### Worked example with point defects in crystals that contain nitrogen and their change in volume per atom and distance to the site's neighbours

Each row of the table below is one of 9 point defects in crystals that contain nitrogen. The columns give the change in volume per atom and distance to the site's neighbours, which we calculated with MACE-MPA-0 in MACE.

```
crystal,crystal structure,defect,change in volume (%),mean distance to neighbours (Å)
ThN,rock salt,"S-doped, cell of 32 atoms",1.92,2.74
Ca2Mg4AsN3,Cm,"Na-doped, cell of 30 atoms",-0.57,2.69
AlGaAsN,P3m1,11.1% S,0.07,2.41
BaSiN2,Cmce,"S-doped, cell of 32 atoms",3.62,2.24
TaN,WC type,"B-doped, cell of 36 atoms",0.57,2.24
Ta3NbN4,Pm,8.33% Zr,1.51,2.17
GaIn5N6,P3m1,"Mg-doped, cell of 36 atoms",-0.72,2.13
Si3Ge3N8,P-6,"Ga-doped, cell of 28 atoms",0.50,1.89
Li3N,P6/mmm,"Mn-doped, +1% biaxial strain in the (0001) plane, cell of 32 atoms",0.17,1.85
```

The largest change in volume per atom in the table belonged to S-doped BaSiN2, with 3.62 %, and the smallest to Mg-doped GaIn5N6, with -0.72 %. We looked for a trend between the distance to the site's neighbours and the change in volume per atom and did not find one in this table.